## Calculated density of states near the Fermi level and work function of films that contain silicon

Here 17 films that contain silicon are set side by side by their density of states near the Fermi level and work function. Every value was computed with PBEsol using VASP.

| crystal | crystal structure | film | DOS within 0.2 eV of the Fermi level (states/eV per atom) | work function (eV) |
|---|---|---|---|---|
| BaSi2(11-20) | P6/mmm | 6.2 Å | 0.46 | 3.28 |
| CaSi2(11-20) | R-3m | 7.7 Å | 0.31 | 3.57 |
| Hf2W5Si5Ge3(001) | – | 12 Å, Hf at the surface | 0.93 | 3.66 |
| ZrReSi(10-10) | P-62m | 18.0 Å | 0.45 | 4.07 |
| SiGeSn(001) | C2/m | 16.0 Å, H-capped | 0.04 | 4.08 |
| Ti2AlSi3(010) | Amm2 | 7.2 Å | 0.65 | 4.28 |
| TaWSi4(010) | Cmmm | 15.9 Å | 0.35 | 4.28 |
| ScVSi2Ge2(010) | Amm2 | 5.4 Å | 0.79 | 4.34 |
| TiTaAlSi3(110) | – | 8 Å, Al at the surface | 0.51 | 4.34 |
| Hf5Si2Ge3Te5(100) | – | 10 Å, Si at the surface | 0.34 | 4.43 |
| SiGe2Pb(11-20) | P3m1 | 6.2 Å | 0.32 | 4.52 |
| TiNiSi(010) | Pnma | 3.6 Å | 0.89 | 4.53 |
| Cu3Si(100) | – | 7 Å, Cu at the surface | 0.26 | 4.68 |
| Nb2Mo3Si10(100) | – | 8 Å, Nb at the surface | 0.57 | 4.70 |
| CoWSi(100) | Pnma | 9.0 Å | 0.93 | 4.89 |
| Fe5Ru2Si7(110) | – | 14 Å, Ru at the surface | 0.29 | 4.96 |
| IrSi2(111) | – | 10 Å, Si at the surface | 0.60 | 5.12 |

The density of states near the Fermi level and the work function show no clear connection in this table. Taken as a group, the 3 crystals that contain tungsten reach an average density of states near the Fermi level of 0.74 states/eV per atom, whereas the rest average 0.46 states/eV per atom.